Point defects in crystals that contain zirconium: change in volume per atom and distance to the site's neighbours

Calculated change in volume per atom and distance to the site's neighbours (method PBEsol, code unnamed) are tabulated for 11 point defects in crystals that contain zirconium.

```
crystal     crystal structure                      defect  change in volume (%)  mean distance to neighbours (Å)
ZrHf3                    Pmm2                    12.5% Nb                 -0.63                            3.098
Zr6In2Co                P-62m                      25% Mg                 -0.24                            3.093
Zr3AlIn2               P4/mmm  Tl-doped, cell of 24 atoms                  1.28                            3.036
Zr5Te4                   I4/m  Hf-doped, cell of 27 atoms                 -0.29                            2.962
Zr2HfTiSi4                 Pm  Mo-doped, cell of 32 atoms                 -0.49                            2.670
ZrSe2                  P2_1/c                      25% Nb                 -4.10                            2.656
ZrTi2NbSi8                 Cm  As-doped, cell of 48 atoms                  0.53                            2.556
ZrNi4As2             P4_2/mnm                    12.5% Al                  2.70                            2.498
Zr2HfN3                 P-3m1                    11.1% Na                  0.10                            2.330
ZrHf6C4N3                 R3m                     8.33% B                  0.48                            2.320
ZrHfO4                   Pmmn  Ta-doped, cell of 48 atoms                 -0.33                            2.007
```

The distance to the site's neighbours does not follow the change in volume per atom in any clear way. ZrNi4As2 with 12.5% Al has the largest change in volume per atom in the table (2.70 %), and ZrSe2 with 25% Nb has the smallest change in volume per atom (-4.10 %).